## Band gap and mean nearest-neighbour distance of films that contain antimony

Shown below are 13 films that contain antimony with their band gap and mean nearest-neighbour distance. All values were calculated with PBE using GPAW 26.7.0.

| crystal | crystal structure | film | band gap (eV) | mean nearest-neighbour distance (Å) |
|---|---|---|---|---|
| AuBiSb(111) | – | 8 Å, Sb at the surface | 0.000 | 3.01 |
| SnSb(100) | – | 12 Å, Sb at the surface | 0.000 | 2.96 |
| InSb(10-10) | wurtzite | 12.1 Å | 0.484 | 2.83 |
| NaZnSb(100) | P4/nmm | 4.5 Å | 0.370 | 2.79 |
| BaCdSbF(100) | P4/nmm | 7.0 Å | 0.458 | 2.72 |
| InAlSb2(11-20) | P3m1 | 4.5 Å | 1.487 | 2.69 |
| Sc2Mn3Pt5Sb5(110) | – | 11 Å, Sc at the surface | 0.000 | 2.66 |
| MnPtSb(110) | – | 11 Å, Mn at the surface | 0.000 | 2.64 |
| AlGa2Sb3(100) | I-4m2 | 4.4 Å | 1.020 | 2.64 |
| Ga5Sb4As(100) | Imm2 | 8.7 Å | 0.643 | 2.60 |
| AlIn2SbAs2(11-20) | P3m1 | 8.7 Å | 0.978 | 2.60 |
| AlCu6Sb(111) | – | 8 Å, Sb at the surface | 0.000 | 2.57 |
| Al5B5Sb2As8(11-20) | – | 9 Å, Sb at the surface | 0.410 | 2.19 |

No consistent pattern links the band gap to the mean nearest-neighbour distance in these data. Among these crystals, the mean nearest-neighbour distance is largest for AuBiSb(111) and smallest for Al5B5Sb2As8(11-20), at 3.01 Å and 2.19 Å respectively.